### Calculated minimum direct gap and effective electron mass of crystals of three elements

Each row is one of 10 crystals of three elements. The columns give the minimum direct gap and effective electron mass. These were calculated in VASP with SCAN. Relaxation of the structures was done earlier, with r2SCAN.

| crystal | minimum direct gap (eV) | electron mass (mₑ) |
|---|---|---|
| ZrSiO4 (Pmma) | 4.630 | 0.9 |
| Si3GeO8 (P312) | 5.318 | 0.7 |
| Hf3GeO8 (P312) | 5.064 | 0.7 |
| HfGeO4 (P2_1/c) | 3.182 | 0.4 |
| Sc4Al3N7 (R3m) | 1.780 | 0.4 |
| Sc4AlN5 (R-3m) | 1.713 | 0.3 |
| GaAl3N4 (Cm) | 4.075 | 0.3 |
| In2HgS4 (I-4) | 1.465 | 0.2 |
| Al3In5N8 (C2/m) | 1.703 | 0.2 |
| ThPtSn (half-Heusler) | 0.711 | 0.1 |

- The minimum direct gap and the effective electron mass tend to rise together. A larger minimum direct gap mostly goes with a larger effective electron mass.
- One exception is GaAl3N4. It has a larger minimum direct gap than Sc4Al3N7 (4.075 eV against 1.780 eV), but a smaller effective electron mass (0.3 mₑ against 0.4 mₑ).
- Mean minimum direct gap of the 4 crystals that contain oxygen: 4.548 eV. Mean minimum direct gap of the others: 1.908 eV.
- The minimum direct gap is largest for Si3GeO8 (5.318 eV) and smallest for ThPtSn (0.711 eV).